**Calculated volume per atom, bulk modulus, shear modulus and formation energy of crystals of space group P2/m**

This table gives calculated volume per atom, bulk modulus, shear modulus and formation energy for 13 crystals of space group P2/m. The method is PET-OMat-S, and the program is UPET.

```
crystal      volume per atom (Å³)  bulk modulus (GPa)  shear modulus (GPa)  formation energy (eV/atom)
Al5Ag                      16.688                81.0                 20.1                     -0.0054
Ti3Al2Cu                   15.523               110.5                 47.8                     -0.2926
AlCu2Ag                    14.143               116.3                 32.3                     -0.0446
Al3Co2Ag                   13.512               131.9                 59.2                     -0.2468
HfNi2MoSi8                 15.102               136.7                 65.8                     -0.2509
Al8CoNi4Rh                 13.462               137.4                 87.4                     -0.6688
HfNb5                      18.897               148.9                 19.9                      0.0337
Y2Fe3Ru3Si4                15.132               154.6                 83.4                     -0.6090
AlCo3Cu                    11.627               155.4                 69.2                      0.0233
Y3Sc2InN6                  13.474               160.4                108.0                     -1.4501
YScIn2N4                   13.081               160.6                 85.2                     -0.7850
ZrW2Mo                     17.182               211.9                 72.2                      0.0749
ZrHf2TiN4                  11.355               244.2                138.2                     -1.7852
```

HfNb5 has the largest volume per atom in the table, 18.897 Å³, and ZrHf2TiN4 has the smallest, at 11.355 Å³. The volume per atom and the shear modulus tend to move in opposite directions: a larger volume per atom usually comes with a lower shear modulus. The tendency does not hold for ZrW2Mo and AlCu2Ag. The volume per atom of ZrW2Mo is larger (17.182 Å³ against 14.143 Å³), but its shear modulus is higher (72.2 GPa against 32.3 GPa).